# Ionisation energy, band gap and electron affinity of films that contain indium

The ionisation energy, band gap and electron affinity given here for 10 films that contain indium come from PBE+D3(BJ) calculations in SIESTA. Structures had been relaxed with PBE before these calculations.

```
crystal             crystal structure    film  ionisation energy (eV)  band gap (eV)  electron affinity (eV)
GaInS3(010)                        Cm   3.8 Å                   5.937            2.4                    3.57
GaIn2Sb2As(010)                    Cm   6.7 Å                   4.649            0.4                    4.23
InAs(110)                 zinc blende  13.1 Å                   4.812            0.6                    4.23
In5As3P2(11-20)                   R3m   6.5 Å                   4.935            0.7                    4.28
In4SbAs3(11-20)                  P3m1   6.7 Å                   4.948            0.9                    4.01
LiInTe2(11-20)                   P3m1   4.6 Å                   5.664            2.1                    3.55
MgAlInO4(11-20)                   R3m   6.6 Å                   5.743            1.8                    3.96
Ga2In3As3P2(11-20)                R3m   8.4 Å                   5.020            1.2                    3.80
InCuSe2(110)                    I-42d   8.3 Å                   4.945            0.7                    4.22
Ga4InSb5(11-20)                   R3m   8.9 Å                   4.448            0.7                    3.80
```

As a rule, the band gap is larger where the ionisation energy is higher. InAs(110) and Ga4InSb5(11-20) run against the tendency. InAs(110) has the higher ionisation energy, 4.812 eV against 4.448 eV, yet the smaller band gap, 0.6 eV against 0.7 eV. The band gap ranges from 0.4 eV for GaIn2Sb2As(010) to 2.4 eV for GaInS3(010). Mean band gap: 0.8 eV for the 5 crystals that contain arsenic, 1.5 eV for the rest.